Each row is one of 8 sheets that contain zirconium. The columns give the layer spacing and mean nearest-neighbour distance. These are calculated values, obtained with SevenNet-0+D3(BJ) in SevenNet 0.13.0.

```
crystal                            form  layer spacing (Å)  mean nearest-neighbour distance (Å)
ZrSnSe3S                       2 layers             5.8847                               2.6464
ZrPbBr6                        2 layers             6.3034                               2.6972
ZrHf2S6                        2 layers             5.7308                               2.5427
ZrS2        parallel, S over a deeper S             5.6874                               2.5669
ZrHf4S10                       2 layers             5.7386                               2.5400
ZrHf3Se8                       2 layers             6.0212                               2.6728
ZrHf2Se4S2                     2 layers             5.9261                               2.5948
ZrNCl                          2 layers             9.2347                               2.3496
```

The mean nearest-neighbour distance is largest for ZrPbBr6 and smallest for ZrNCl. The values are 2.6972 Å and 2.3496 Å. Knowing the mean nearest-neighbour distance of a crystal here does not help predict its layer spacing.